Listed here are 9 crystals of four elements and their density of states near the Fermi level and net spin moment per atom, each value calculated by CP2K 2026.2 with PBE. Geometries come from an earlier relaxation with PBE+D3(BJ).

```
crystal,structure,DOS within 0.2 eV of the Fermi level (states/eV per atom),net moment per atom (μB)
VSnSe2S2,P-3m1,0.269,0.17
VMoSe2S2,P3m1,0.271,0.13
VSnSe2S2,P3m1,0.397,0.18
ReMoTeS3,P3m1,0.459,0.06
ZrHfVTe6,Cm,0.550,0.18
NbReSe2S2,P3m1,0.728,0.04
TaReSe2S2,P3m1,0.772,0.00
TaReSe3S,P3m1,0.776,0.00
VReSe2S2,P3m1,0.806,0.00
```

- Down the group, net spin moment per atom does not change in one direction: VReSe2S2 0.00 μB, NbReSe2S2 0.04 μB, TaReSe2S2 0.00 μB.
- On the whole, net spin moment per atom runs against density of states near the Fermi level: the higher the density of states near the Fermi level, the smaller the net spin moment per atom, with exceptions.
- One exception: the density of states near the Fermi level of ZrHfVTe6 is higher than that of VMoSe2S2, 0.550 states/eV per atom against 0.271 states/eV per atom, yet its net spin moment per atom, 0.18 μB, is larger than 0.13 μB.
- Crystals that contain rhenium (5 of them) average 0.02 μB in net spin moment per atom. The others average 0.17 μB.